Overview of volume per atom and longitudinal speed of sound in crystals of space group P4/mmm

Each row below is one of 9 crystals of space group P4/mmm, with its volume per atom and longitudinal speed of sound as calculated by SIESTA using PW91. Keep in mind that PW91 tends to overestimate volumes a little, which makes densities come out slightly low.

```
crystal    volume per atom (Å³)  longitudinal speed of sound (km/s)
LiLaAg2                    23.1                               3.289
LuIn2Si                    22.2                               3.465
LaZnPt2                    19.7                               3.433
Ta2Cu                      18.0                               4.319
InH2F                      15.8                               4.984
ScH2F                      15.3                               7.245
Sr2NbSnO6                  14.2                               6.110
GaH2F                      12.0                               6.042
FeCu                       12.0                               5.132
```

If you split the table, the 3 crystals that contain fluorine come to a mean volume per atom of 14.4 Å³, compared with 18.2 Å³ for the rest. The longitudinal speed of sound mostly runs against the volume per atom: when the volume per atom is larger, the longitudinal speed of sound is usually lower. An example that goes the other way: the volume per atom of ScH2F (15.3 Å³) is larger than that of FeCu (12.0 Å³), and still ScH2F has a higher longitudinal speed of sound, 7.245 km/s compared with 5.132 km/s.